# Calculated surface energy, density of states near the Fermi level and work function of films that contain niobium

Here we look at 18 films that contain niobium. Their surface energy, density of states near the Fermi level and work function were calculated with PBEsol, using CP2K, and are collected in the table.

```
crystal           crystal structure    film  surface energy (J/m²)  DOS within 0.2 eV of the Fermi level (states/eV per atom)  work function (eV)
ZrNbC2(10-10)                  R-3m   5.6 Å                   3.77                                                       0.53                 4.0
NbCrC(100)                   P4/nmm   7.7 Å                   3.59                                                       0.79                 4.0
Ta3NbN4(100)                   Imm2   4.4 Å                   3.52                                                       0.88                 4.2
ScNbC2(11-20)                  R-3m   4.8 Å                   3.42                                                       0.49                 3.9
Nb4C3(11-20)                   R-3m   4.7 Å                   3.38                                                       0.79                 3.8
NbC(110)                  rock salt  11.0 Å                   3.34                                                       0.38                 4.1
Nb2C(10-10)               CdI2 type  13.5 Å                   3.30                                                       0.64                 3.2
NbVN2(100)                     Imm2   4.3 Å                   3.26                                                       0.82                 3.9
ZrNb3C2N2(11-20)               P3m1   4.6 Å                   3.17                                                       0.72                 3.7
Hf2NbN3(001)                   Immm  14.2 Å                   3.12                                                       0.43                 3.6
TiNbC(11-20)                   P3m1   6.1 Å                   3.05                                                       0.84                 3.3
TaNbAsP(100)                   Imm2   8.4 Å                   2.71                                                       0.60                 4.9
NbVCO(11-20)                    R3m   6.1 Å                   2.65                                                       0.60                 3.8
Nb5V2(100)                     C2/m  13.9 Å                   2.48                                                       1.29                 4.1
TaNbC2(11-20)                 P-6m2   3.7 Å                   2.39                                                       0.31                 4.1
Ti2NbAl3(10-10)               P-3m1   3.9 Å                   2.05                                                       1.03                 4.3
NbSiC2(10-10)                P6_3mc   8.3 Å                   1.78                                                       0.33                 4.9
Ti2NbN3(110)                 I4/mmm   8.6 Å                   1.43                                                       0.47                 3.0
```

In this table, the density of states near the Fermi level and the surface energy show no clear relation. The highest density of states near the Fermi level in the table is that of Nb5V2(100), at 1.29 states/eV per atom. At the other end stands TaNbC2(11-20), with 0.31 states/eV per atom.